**Values of band gaps in crystals of space group R3m**

Calculated band gaps (method LDA (VWN), code FLEUR) are tabulated for 12 crystals of space group R3m. All calculations start from structures previously relaxed with rev-vdW-DF2. The mean atomic mass is not a result of the calculations. It follows from the formula.

\begin{tabular}{lrr}
\hline
crystal & band gap (eV) & mean atomic mass (u) \\
\hline
PdPtTeS & 0.000 & 115.3 \\
ScInGe2Sb2Te8 & 0.000 & 112.1 \\
ReTe2 & 0.000 & 147.1 \\
CdSnTeS & 0.000 & 97.7 \\
PtSiSnC & 0.000 & 88.5 \\
GeSb2Te2S2 & 0.183 & 90.8 \\
GeS & 0.441 & 52.3 \\
MoTe2 & 0.738 & 117.0 \\
MoS2 & 0.819 & 53.4 \\
WS2 & 0.940 & 82.7 \\
BaSnPCl & 1.082 & 80.6 \\
BN & 3.913 & 12.4 \\
\hline
\end{tabular}

A larger band gap mostly goes with a lower mean atomic mass. The trend does not hold for MoTe2 compared with PtSiSnC. With a band gap of 0.738 eV against 0.000 eV, MoTe2 still has the higher mean atomic mass, 117.0 u against 88.5 u. Splitting the table into the 6 crystals that contain tellurium and the rest gives mean band gaps of 0.153 eV and 1.199 eV.